**Calculated work function, maximum atomic spin moment and mean nearest-neighbour distance for films that contain iron**

Let's look at 14 films that contain iron. We use the unnamed code with PBE to calculate their work function, maximum atomic spin moment and mean nearest-neighbour distance, and the table sums them up.

```
crystal          crystal structure                    film  work function (eV)  max. spin moment of an atom (μB)  mean nearest-neighbour distance (Å)
Fe4Co(110)                    I4/m                   4.5 Å               4.058                              2.90                                2.422
TiFeB2(100)                 Pmn2_1                   7.5 Å               4.219                              1.23                                1.974
Fe7Ru2C3(100)                    –  8 Å, Ru at the surface               4.245                              2.61                                1.962
Fe2CoNi(100)                  Imm2                   4.9 Å               4.275                              2.89                                2.415
FeSb2(001)                       –  8 Å, Fe at the surface               4.288                              2.29                                2.523
FeCo5Ru(100)                     –  8 Å, Ru at the surface               4.521                              2.64                                2.436
NbFe6Ge6(10-11)             P6/mmm                   3.8 Å               4.536                              2.40                                2.407
MnFe2Co(010)                  Imm2                   4.0 Å               4.586                              3.33                                2.378
Fe3Ge(111)              Cu3Au type                   6.3 Å               4.695                              2.34                                2.525
Fe2NiRu(110)                P4/mmm                   4.2 Å               4.719                              2.97                                2.446
Fe3CoNi2(110)                 Pmmm                   4.1 Å               4.742                              2.88                                2.373
Fe3Co2Ni(11-20)              P-3m1                   8.0 Å               4.777                              2.97                                2.417
FeCoB2(100)                 Pmn2_1                   6.0 Å               5.008                              1.84                                1.927
Fe3Co2B5(010)                    –  7 Å, Co at the surface               5.185                              1.31                                1.922
```

Of all these crystals, Fe4Co(110) shows the smallest work function at 4.058 eV, while Fe3Co2B5(010) reaches 5.185 eV, the largest work function here. In this table, mean nearest-neighbour distance and work function don't track each other in any clear way. If we split the table, the 3 crystals that contain boron average 4.804 eV in work function, while the rest average 4.495 eV.